**Computed density of states near the Fermi level, shear modulus and bulk modulus of crystals of four elements**

Here are 7 crystals of four elements with their density of states near the Fermi level, shear modulus and bulk modulus, calculated with PBE using VASP. Keep in mind that some of these crystals exist only on paper, and the calculations say nothing about whether each one can be made.

```
crystal    structure  DOS within 0.2 eV of the Fermi level (states/eV per atom)  shear modulus (GPa)  bulk modulus (GPa)
SrZnAlSi2       P3m1                                                       0.37                25.91                54.9
MnAlCoCu        P4mm                                                       0.46                65.27               141.5
AlNiAgPt        P4mm                                                       0.45                41.54               146.0
InAuPdPt        Pmm2                                                       0.29                39.61               151.4
ZrNiPtSi2      I-4m2                                                       0.69                63.49               174.3
WMoSiN          Pmm2                                                       0.42                96.43               251.7
HfWMo2N4        P2/m                                                       0.45               198.82               326.2
```

Of all the crystals here, HfWMo2N4 has the highest shear modulus (198.82 GPa) and SrZnAlSi2 the lowest (25.91 GPa). Crystals with a higher shear modulus mostly have a higher bulk modulus as well, though not in every case. Against this, MnAlCoCu has a higher shear modulus than InAuPdPt (65.27 GPa against 39.61 GPa), while its bulk modulus is lower: 141.5 GPa against 151.4 GPa. Taking the 3 crystals that contain aluminium, the mean shear modulus is 44.24 GPa, against 99.59 GPa for the rest.